Crystals of two elements: density and volume per atom

The density and volume per atom shown here were obtained from LDA calculations in the unnamed plane-wave code for 15 crystals of two elements. No calculation was needed for the mean atomic mass, as it was obtained from the formula of each crystal.

| crystal | mean atomic mass (u) | density (g/cm³) | volume per atom (Å³) |
|---|---|---|---|
| HgPd3 (P6_3/mmc) | 130 | 14.15 | 15.25 |
| Cu6Sn5 (C2/c) | 89 | 8.76 | 16.81 |
| In4S3 (Pnnm) | 79 | 5.53 | 23.85 |
| RuSi (zinc blende) | 65 | 6.03 | 17.78 |
| TiGe2 (Fddd) | 64 | 7.09 | 15.08 |
| NiCu2 (fluorite) | 62 | 8.20 | 12.54 |
| OsO3 (ReO3 type) | 60 | 7.79 | 12.69 |
| WO3 (ReO3 type) | 58 | 7.15 | 13.46 |
| YN (rock salt) | 51 | 6.11 | 14.00 |
| Cu2O (Pn-3m) | 48 | 6.57 | 12.06 |
| GeO2 (P4_12_12) | 35 | 4.20 | 13.79 |
| BP (zinc blende) | 21 | 3.06 | 11.32 |
| SiC (P3m1) | 20 | 3.28 | 10.14 |
| SiO2 (P6_3/mmc) | 20 | 1.99 | 16.73 |
| BN (zinc blende) | 12 | 3.59 | 5.74 |

Crystals with a higher density tended to have a higher mean atomic mass as well. An exception to this was WO3: its density (7.15 g/cm³) was higher than that of In4S3 (5.53 g/cm³), but its mean atomic mass (58 u) was lower than that of In4S3 (79 u). The volume per atom explained why In4S3 was less dense than WO3 despite its heavier atoms: it was 23.85 Å³ for In4S3 against 13.46 Å³ for WO3.